# Computed Fermi velocity and density of states near the Fermi level for crystals of three elements

Using FLEUR MaX-R8.1 at the WC level, I obtained the Fermi velocity and density of states near the Fermi level for 16 crystals of three elements, as tabulated below. All structures were relaxed with PBEsol prior to the calculations reported here. The column of mean atomic masses reflects only the composition given by each formula, not the calculations.

| crystal | mean Fermi velocity (×10⁵ m/s) | DOS within 0.2 eV of the Fermi level (states/eV per atom) | mean atomic mass (u) |
|---|---|---|---|
| HfCoBi (half-Heusler) | 1.445 | 0.887 | 148.8 |
| TaWSi (P3m1) | 5.147 | 0.571 | 131.0 |
| Zn2HgSn (F-43m) | 11.289 | 0.391 | 112.5 |
| Ni2PdPt (R3m) | 2.791 | 1.508 | 104.7 |
| CuPd2Sb (P3m1) | 5.228 | 0.454 | 99.5 |
| CuAg2Sn (Heusler) | 11.946 | 0.214 | 99.5 |
| CuAgRu (I4mm) | 3.954 | 0.887 | 90.8 |
| CoWSi (half-Heusler) | 2.254 | 1.389 | 90.3 |
| SrHfP2 (R-3m) | 5.916 | 0.153 | 82.0 |
| Ga2SbN (P3m1) | 5.699 | 0.389 | 68.8 |
| Sc2CuSn (F-43m) | 1.499 | 1.873 | 68.0 |
| Ti2CuRh (P4/mmm) | 2.055 | 1.168 | 65.5 |
| AlCu2Ag (P4mm) | 10.995 | 0.266 | 65.5 |
| TiTeO (P3m1) | 1.964 | 0.665 | 63.8 |
| Ni2SeS (P3m1) | 4.041 | 0.835 | 57.1 |
| Li2AlAg (F-43m) | 9.953 | 0.321 | 37.2 |

The Fermi velocity ranges from 1.445 ×10⁵ m/s for HfCoBi to 11.946 ×10⁵ m/s for CuAg2Sn. A higher Fermi velocity mostly goes along with a lower density of states near the Fermi level in this set. Compare Ni2PdPt and HfCoBi. The Fermi velocity of Ni2PdPt is higher (2.791 ×10⁵ m/s against 1.445 ×10⁵ m/s), but its density of states near the Fermi level is higher (1.508 states/eV per atom against 0.887 states/eV per atom), contrary to the tendency. The 4 crystals that contain silver have a mean Fermi velocity of 9.212 ×10⁵ m/s, against 4.111 ×10⁵ m/s for the rest.